### Volume per atom and density in a set of crystals that contain palladium

I calculated the volume per atom and density of 7 crystals that contain palladium with PBE+D3(BJ) in the unnamed plane-wave code and list the results in the table below. Unlike the other columns, the mean atomic mass requires no calculation and is derived from the formula alone.

```
crystal              volume per atom (Å³)  density (g/cm³)  mean atomic mass (u)
Hf2Pd2Se2Br2O3 (P1)                  19.6              7.2                 85.05
LaPd3P (I-43m)                       18.2              8.9                 97.83
Pd3PbC (Pm-3m)                       15.2             11.8                107.69
InPd (CsCl type)                     17.3             10.6                110.62
PdTe (NiAs type)                     21.2              9.2                117.01
NiPdIrWMo (Cm)                       14.3             14.8                127.42
NiPdIrWMo (P3m1)                     14.2             14.9                127.42
```

In general, the density is lower where the volume per atom is larger, although the trend is not strict. Compare PdTe and Hf2Pd2Se2Br2O3. The volume per atom of PdTe is larger (21.2 Å³ against 19.6 Å³), but its density is higher (9.2 g/cm³ against 7.2 g/cm³), contrary to the tendency. The atoms of PdTe are heavier on average than those of Hf2Pd2Se2Br2O3 (117.01 u against 85.05 u). Because density is the mean atomic mass divided by the volume per atom, this is why PdTe is denser, in spite of its larger volume per atom. The density ranges from 7.2 g/cm³ for Hf2Pd2Se2Br2O3 to 14.9 g/cm³ for NiPdIrWMo (P3m1).